## Formation energy, mean nearest-neighbour distance and density in a set of crystals of space group P-6m2

The table below lists the formation energy, mean nearest-neighbour distance and density of 10 crystals of space group P-6m2, as calculated with LDA in VASP. The mean atomic mass is obtained from the formula, not from the computational results.

```
crystal     mean atomic mass (u)  formation energy (eV/atom)  mean nearest-neighbour distance (Å)  density (g/cm³)
Ba2AgAuSb2                 137.2                     -0.8823                               3.0006            7.782
Ba2AgAuAs2                 121.6                     -0.9016                               2.8682            7.816
Y2GaP3                      56.7                     -0.9129                               2.6990            4.662
PtMoTe2S2                  101.7                     -0.1213                               2.5580            8.211
MoSeS                       69.0                     -0.8991                               2.4450            6.305
Ru3Ge2                      89.7                      0.0970                               2.4326            9.887
LaZn3As2P                   73.7                     -0.2219                               2.3881            4.576
TiNi6Si4                    46.6                     -0.6873                               2.2610            6.779
ZnGeN2                      41.5                      0.4576                               1.8602            5.538
KZnCO3F                     26.2                     -1.9537                               1.6620            3.681
```

A higher mean atomic mass is usually accompanied by a larger mean nearest-neighbour distance in this table. Not every crystal fits. Ru3Ge2 has a higher mean atomic mass than Y2GaP3 (89.7 u against 56.7 u), but a smaller mean nearest-neighbour distance (2.4326 Å against 2.6990 Å). At the upper end of the range of mean nearest-neighbour distances stands Ba2AgAuSb2 with 3.0006 Å, and at the lower end KZnCO3F with 1.6620 Å.